Table of defect formation energy, maximum shift of a host atom and outward shift of the neighbours for aluminium vacancies in crystals that contain aluminium

Calculations with MACE-MPA-0 in MACE provide the defect formation energy, maximum shift of a host atom and outward shift of the neighbours of 13 aluminium vacancies in crystals that contain aluminium, which are given in the table below.

| crystal | crystal structure | defect | defect formation energy (eV) | max. shift of a host atom (Å) | mean outward shift of neighbours (Å) |
|---|---|---|---|---|---|
| Al2SiO5 | P-1 | Al vacancy (site 4 of 4), cell of 31 atoms | 12.1 | 0.222 | 0.167 |
| Mg2Al3InO8 | R-3m | Al vacancy, cell of 27 atoms | 11.3 | 0.239 | 0.222 |
| HfTiAl4O10 | Amm2 | Al vacancy (site 1 of 2), cell of 47 atoms | 10.7 | 0.281 | 0.200 |
| La3Al3N2O6 | Cm | Al vacancy (3-fold site), cell of 27 atoms | 6.7 | 1.883 | 0.037 |
| Al8AsP7 | R3m | Al vacancy (site 5 of 8), cell of 47 atoms | 4.0 | 0.192 | −0.149 |
| ScAlB2N4 | Pm | Al vacancy, cell of 31 atoms | 3.1 | 0.455 | 0.260 |
| Al2PN | P3m1 | Al vacancy (3-fold site), cell of 35 atoms | 2.6 | 0.477 | 0.477 |
| TiNbAl6 | C2/m | Al vacancy (next to 8 Al, 2 Nb and 2 Ti), cell of 23 atoms | 2.2 | 0.047 | −0.019 |
| TiTaAl4 | Imma | Al vacancy (site 1 of 4), cell of 23 atoms | 2.1 | 0.108 | −0.036 |
| La2AlCo2As | P4mm | Al vacancy, cell of 23 atoms | 2.0 | 0.156 | −0.024 |
| AlNi | R-3m | Al vacancy, +1.6% biaxial strain in the (0001) plane, cell of 31 atoms | 1.8 | 0.083 | −0.037 |
| YAl2 | cubic Laves | Al vacancy, cell of 23 atoms | 0.9 | 0.042 | −0.042 |
| Al | hcp | Al vacancy, cell of 35 atoms | 0.6 | 0.044 | −0.033 |

Of the crystals listed, the Al vacancy in Al2PN has the largest outward shift of the neighbours, 0.477 Å, and the Al vacancy in Al8AsP7 the smallest, −0.149 Å. In general, a larger outward shift of the neighbours goes together with a larger maximum shift of a host atom.

The Al vacancy in TiNbAl6 and the Al vacancy in Al8AsP7 form an exception: with outward shift of the neighbours values of −0.019 Å and −0.149 Å, the maximum shift of a host atom of the Al vacancy in TiNbAl6 (0.047 Å) is smaller than that of the Al vacancy in Al8AsP7 (0.192 Å). Averaged over the 3 crystals that contain nitrogen, the outward shift of the neighbours is 0.258 Å. For the remaining crystals the mean is 0.025 Å. Defect energies are given for neutral defects, with atoms exchanged with the pure elements.